Below are formation energy, volume per atom, transverse speed of sound and estimated Vickers hardness of 7 crystals of space group Pmm2, all computed with PET-OMat-S using UPET. Some of these crystals exist only on paper, and calculations of this kind do not show which can be made.

| crystal | formation energy (eV/atom) | volume per atom (Å³) | transverse speed of sound (km/s) | estimated Vickers hardness (GPa) |
|---|---|---|---|---|
| In8Sb3As5 | -0.1734 | 32.180 | 2.0 | 3.23 |
| In4SbAs3 | -0.1943 | 31.308 | 2.1 | 3.45 |
| Al8As7P | -0.4965 | 23.194 | 3.4 | 6.10 |
| AlIn3SbAsP2 | -0.2304 | 28.000 | 2.5 | 4.32 |
| Al3InSbAsP2 | -0.3594 | 25.009 | 3.0 | 5.17 |
| AlIn5As4P2 | -0.2704 | 27.399 | 2.4 | 4.41 |
| In4SbP2N | -0.0244 | 25.337 | 2.3 | 4.14 |

- Of all entries, Al8As7P has the highest transverse speed of sound, at 3.4 km/s, and In8Sb3As5 the lowest, at 2.0 km/s.
- Broadly, a crystal with a higher transverse speed of sound also has a higher estimated Vickers hardness.
- One case against the tendency is AlIn3SbAsP2 versus AlIn5As4P2: transverse speed of sound 2.5 km/s against 2.4 km/s, but estimated Vickers hardness 4.32 GPa against 4.41 GPa, so the estimated Vickers hardness of AlIn3SbAsP2 is lower.
- For the 4 entries that contain aluminium, the mean transverse speed of sound comes to 2.8 km/s, compared with 2.1 km/s for the rest.